Using GPAW with PBE+D3(BJ), we computed the maximum shift of a host atom and defect formation energy of 11 sulfur interstitials in crystals that contain sulfur. The results are listed in the table.

| crystal | crystal structure | defect | max. shift of a host atom (Å) | defect formation energy (eV) |
|---|---|---|---|---|
| NbS2 | P6_3/mmc | S interstitial, cell of 25 atoms | 2.46 | 1.25 |
| W2Se3S | Pmn2_1 | S interstitial, cell of 25 atoms | 1.61 | 2.28 |
| PtSnS4 | P2/m | S interstitial, cell of 25 atoms | 1.38 | 1.90 |
| Ga8Te2Se5S | Pm | S interstitial, cell of 33 atoms | 1.24 | 1.19 |
| GaS | R-3m | S interstitial, cell of 29 atoms | 1.22 | 1.75 |
| HfSeS | P3m1 | S interstitial, cell of 28 atoms | 1.05 | 1.51 |
| ZrSnSeS3 | P3m1 | S interstitial, cell of 25 atoms | 1.05 | 0.90 |
| ZrHfS4 | P-3m1 | S interstitial, cell of 37 atoms | 1.04 | 1.20 |
| Ga2SeS | P-3m1 | S interstitial, cell of 33 atoms | 0.86 | 0.23 |
| Ga8Se5S3 | Cm | S interstitial, cell of 33 atoms | 0.81 | 0.26 |
| GeSeS | P3m1 | S interstitial, cell of 25 atoms | 0.47 | 0.57 |

The S interstitial in NbS2 came out with the largest maximum shift of a host atom, 2.46 Å, and the S interstitial in GeSeS with the smallest maximum shift of a host atom, 0.47 Å. I found that a larger maximum shift of a host atom usually went together with a higher defect formation energy. This did not hold for the S interstitial in Ga8Te2Se5S and the S interstitial in HfSeS. The maximum shift of a host atom of the S interstitial in Ga8Te2Se5S was larger, 1.24 Å against 1.05 Å, yet its defect formation energy was lower, 1.19 eV against 1.51 eV. Averaged over the 7 crystals that contain selenium, the maximum shift of a host atom was 1.01 Å. For the other crystals it was 1.52 Å. All defects were treated as neutral. Their energies referred to atoms exchanged with the pure elements.